The volume per atom and density of crystals that contain platinum

Below are calculated values for 10 crystals that contain platinum. The table gives the volume per atom and density, computed with PET-MAD-S 1.6 in UPET 0.3.1. The mean atomic mass comes from the formula, not from the calculations.

```
crystal       structure  volume per atom (Å³)  mean atomic mass (u)  density (g/cm³)
PtIr3              Imm2                  14.6                   193           21.973
AlAuPt10As2        Pmmm                  16.0                   166           17.257
InPt5P           P4/mmm                  15.8                   160           16.843
CoPtW2             Pmm2                  14.2                   155           18.205
YPt2PbP          P4/nmm                  20.5                   143           11.639
PtTeSe             P3m1                  24.2                   134            9.184
Pt8Si5Ge3            Pm                  15.6                   120           12.734
HfPt2TeSe3S2         Cm                  24.3                   111            7.575
MgZnPt             Imma                  16.1                    95            9.815
K2PtBr4          P4/mmm                  33.6                    85            4.181
```

The volume per atom ranges from 14.2 Å³ for CoPtW2 to 33.6 Å³ for K2PtBr4. As a tendency, the density is lower in crystals whose volume per atom is larger.

An exception to the trend: AlAuPt10As2 has a larger volume per atom than Pt8Si5Ge3 (16.0 Å³ against 15.6 Å³), but a higher density (17.257 g/cm³ against 12.734 g/cm³). AlAuPt10As2 has more volume per atom than Pt8Si5Ge3, yet a higher density. Its atoms are heavier on average (166 u against 120 u). That accounts for the higher density. AlAuPt10As2 and MgZnPt have nearly the same volume per atom, 16.0 Å³ and 16.1 Å³. Their densities differ clearly, with 17.257 g/cm³ against 9.815 g/cm³.